Below are 9 crystals of space group P-6m2 that contain chlorine with their minimum direct gap and density, each calculated with r2SCAN using VASP.

| crystal | minimum direct gap (eV) | density (g/cm³) |
|---|---|---|
| CsSr2AsCl2 | 0.71 | 3.6 |
| Ba2TlPCl2 | 0.87 | 4.6 |
| KSr2AsCl2 | 0.88 | 3.1 |
| In3Br2Cl | 1.49 | 4.3 |
| Mg2PCl | 1.68 | 2.1 |
| KCdCClO3 | 2.14 | 3.6 |
| Cs6IClO2 | 2.16 | 4.2 |
| Cs6S2ICl | 2.22 | 3.3 |
| Tl3Br2Cl | 2.43 | 6.3 |

No clear pattern connects the minimum direct gaps in this table with the densities. The density ranges from 2.1 g/cm³ for Mg2PCl to 6.3 g/cm³ for Tl3Br2Cl.